Crystals of space group R-3 and their volume per atom and density

The table holds 12 crystals of space group R-3. It lists their volume per atom and density. UPET was used to compute these with PET-MAD-S 1.6+D3(BJ). The mean atomic mass does not come from the calculations. The formula fixes it.

```
crystal    mean atomic mass (u)  volume per atom (Å³)  density (g/cm³)
Li8TiO6                    13.3                  7.96              2.8
Mg3WO6                     35.3                 10.75              5.4
MgSnO3                     38.2                 11.18              5.7
Ge2H2O3                    27.9                 13.33              3.5
Ca3WO6                     40.0                 13.71              4.8
Sr3WO6                     54.3                 15.81              5.7
Ba3WO6                     69.2                 18.23              6.3
Zr2HfSe6                   92.8                 25.24              6.1
AgBiP2Se6                  85.3                 25.57              5.5
ScCl3                      37.8                 25.81              2.4
AsI3                      113.9                 37.82              5.0
LaI3                      129.9                 48.19              4.5
```

- Crystals with a higher mean atomic mass mostly have a larger volume per atom as well. This is a tendency, not a strict rule.
- Sr3WO6 and ScCl3 go against this tendency. Sr3WO6 has the higher mean atomic mass, 54.3 u against 37.8 u. Yet its volume per atom is smaller, 15.81 Å³ against 25.81 Å³.
- LaI3 has the largest volume per atom in the table, at 48.19 Å³. Li8TiO6 has the smallest, at 7.96 Å³.